# The minimum direct gap, effective electron mass and formation energy of crystals of three elements

The following table lists 11 crystals of three elements together with their minimum direct gap, effective electron mass and formation energy, values that were obtained from OFR2 calculations carried out in VASP 6.6.1.

| crystal | structure | minimum direct gap (eV) | electron mass (mₑ) | formation energy (eV/atom) |
|---|---|---|---|---|
| Sr2CaSe3 | P-3m1 | 2.96 | 0.390 | -2.181 |
| CsNa2As | Heusler | 1.03 | 0.119 | -0.346 |
| CsNa2P | Heusler | 1.31 | 0.340 | -0.239 |
| CsNa2Bi | Heusler | 0.44 | 0.052 | -0.408 |
| CsNa2Sb | Heusler | 1.25 | 0.297 | -0.448 |
| Mg3BN3 | P4/mmm | 0.52 | 0.252 | -0.941 |
| B2PN | Pmn2_1 | 0.84 | 0.640 | -0.405 |
| Cd6SeS5 | P3m1 | 0.89 | 0.120 | -0.719 |
| TiAlAu | half-Heusler | 0.94 | 0.724 | -0.497 |
| Sr2CaO3 | P-3m1 | 3.57 | 0.524 | -2.873 |
| HfAlAu | half-Heusler | 0.86 | 0.385 | -0.583 |

The highest formation energy in the table is found for CsNa2P, namely -0.239 eV/atom, and the lowest for Sr2CaO3, namely -2.873 eV/atom. The effective electron mass offers little guidance as to the formation energy here, since the two show no clear connection across the table. The 4 crystals that contain sodium have a mean formation energy of -0.360 eV/atom, while the remaining ones have a mean of -1.171 eV/atom.